Calculated band gap and density for 12 crystals that contain lead are given in the table. The calculations used PBEsol as implemented in VASP 6.6.1.

| crystal | band gap (eV) | density (g/cm³) |
|---|---|---|
| GePb2S3 (P-3m1) | 0.000 | 6.9 |
| GePb2 (fluorite) | 0.000 | 9.1 |
| VPb3 (Pm-3n) | 0.000 | 10.8 |
| GeSnPb3C3 (Pm) | 0.000 | 8.5 |
| HfRuSnPbO6 (F-43m) | 0.000 | 9.1 |
| Pb6Te3Se2S (P3m1) | 0.462 | 6.4 |
| MgPb2S3 (Immm) | 0.557 | 6.4 |
| Ti2SiPb3O9 (P4/mmm) | 1.146 | 8.6 |
| CsPbI3 (I4/mcm) | 1.333 | 5.1 |
| BaTi2PbO6 (Pmc2_1) | 2.109 | 7.1 |
| CaMo2PbO8 (I-4) | 2.633 | 5.7 |
| WGe3Pb3O12 (R3) | 3.621 | 6.2 |

As a rule, though not without exceptions, a larger band gap goes together with a lower density in this table. One departure from the trend: Ti2SiPb3O9 has a larger band gap than GePb2S3 (1.146 eV versus 0.000 eV), while its density is higher (8.6 g/cm³ versus 6.9 g/cm³).